Calculations with PBE in GPAW were performed for 9 point defects in crystals that contain cobalt, and the resulting change in volume per atom and maximum atomic spin moment are collected in the table below.

| crystal | crystal structure | defect | change in volume (%) | max. spin moment of an atom (μB) |
|---|---|---|---|---|
| Co2B | I4/mcm | 25% Pd | 9.786 | 1.117 |
| Co2NiCu3 | P-3m1 | 25% Pd | 4.027 | 1.756 |
| CoCu | P-3m1 | 8.33% Ag | 2.305 | 1.767 |
| GaCo | CsCl type | Ru-doped, cell of 32 atoms | 0.973 | 1.547 |
| ZrCoBi | half-Heusler | 25% Fe | 0.934 | 1.266 |
| Mn3Co3Ge2 | Amm2 | 25% Zn | 0.632 | 1.985 |
| AlCo | P4/mmm | Ge-doped, −0.5% biaxial strain in the (001) plane, cell of 32 atoms | 0.490 | 0.103 |
| Li2CoCl4 | Cmmm | Cu-doped, cell of 28 atoms | −0.053 | 2.520 |
| FeCo2Sn3 | Pmma | 16.7% Ge | −3.381 | 1.605 |

Cu-doped Li2CoCl4 is found to have the largest maximum atomic spin moment in the table (2.520 μB), while Ge-doped AlCo has the smallest (0.103 μB). Within this table, the maximum atomic spin moment gives no clear indication of the change in volume per atom.